**Table of maximum gap near the Fermi level and maximum atomic spin moment for point defects in crystals that contain lithium**

For 13 point defects in crystals that contain lithium, we calculated the maximum gap near the Fermi level and maximum atomic spin moment with r2SCAN in VASP 6.6.1, and the results are listed in the table. The structures used here had already been relaxed with another method, PBE.

| crystal | crystal structure | defect | max. gap near the Fermi level (eV) | max. spin moment of an atom (μB) |
|---|---|---|---|---|
| Li3BrCl2 | P3m1 | 12.5% Se | 4.22 | 0.5 |
| LiInO2 | I4_1/amd | Zn-doped, cell of 32 atoms | 1.99 | 0.2 |
| LiCrO2 | C2/m | O vacancy, cell of 31 atoms | 1.92 | 3.1 |
| LiH2N | I-4 | H vacancy (site 1 of 2), cell of 31 atoms | 1.77 | 0.6 |
| Li6Hf2O7 | C2/c | Y-doped, cell of 30 atoms | 4.55 | 0.2 |
| Na3LiI4 | P-43m | Cu interstitial, cell of 33 atoms | 1.74 | 0.2 |
| Li2Si2O5 | Ccc2 | B-doped, cell of 36 atoms | 5.04 | 0.6 |
| LiMgH3 | R3c | Mg vacancy, cell of 69 atoms | 4.23 | 0.1 |
| Li2TaNbO6 | Amm2 | Li vacancy, cell of 29 atoms | 3.78 | 0.2 |
| Li3PO4 | Pmn2_1 | Mg-doped, cell of 32 atoms | 5.20 | 0.1 |
| Li2NbBiO6 | R-3 | Sn-doped, cell of 40 atoms | 1.30 | 0.1 |
| Li3SbTe4 | P-43m | Te-on-Sb antisite, cell of 32 atoms | 0.48 | 0.1 |
| LiCl | rock salt | Cl vacancy, cell of 53 atoms | 4.28 | 0.0 |

Knowing the maximum atomic spin moment of a crystal here tells you little about its maximum gap near the Fermi level. The largest maximum gap near the Fermi level in the table belongs to Mg-doped Li3PO4, at 5.20 eV, and the smallest to the Te-on-Sb antisite in Li3SbTe4, at 0.48 eV.